The table below summarises the band gap and in-plane Young's modulus of 10 single layers. All values were obtained from PBEsol calculations performed in GPAW 26.7.0.

```
crystal,band gap (eV),in-plane Young's modulus (N/m)
C,0.00,346.9
CuS,0.00,29.3
IrO2,0.00,135.4
NiBrCl,0.72,50.5
GeSnPBr,0.79,64.2
B3P2N,0.83,163.2
PbPTe3,1.00,16.4
PbPSe3,1.44,15.7
PbPS3,2.05,15.0
H6CNF,5.07,8.0
```

On the whole, the data show an inverse tendency, with a smaller band gap mostly found alongside a higher in-plane Young's modulus. Comparing B3P2N with CuS illustrates a departure from the trend. With an in-plane Young's modulus of 163.2 N/m against 29.3 N/m, B3P2N might be expected to follow the pattern, yet its band gap of 0.83 eV is larger than the 0.00 eV found for CuS. Across the table, the in-plane Young's modulus spans from 8.0 N/m in H6CNF up to 346.9 N/m in C.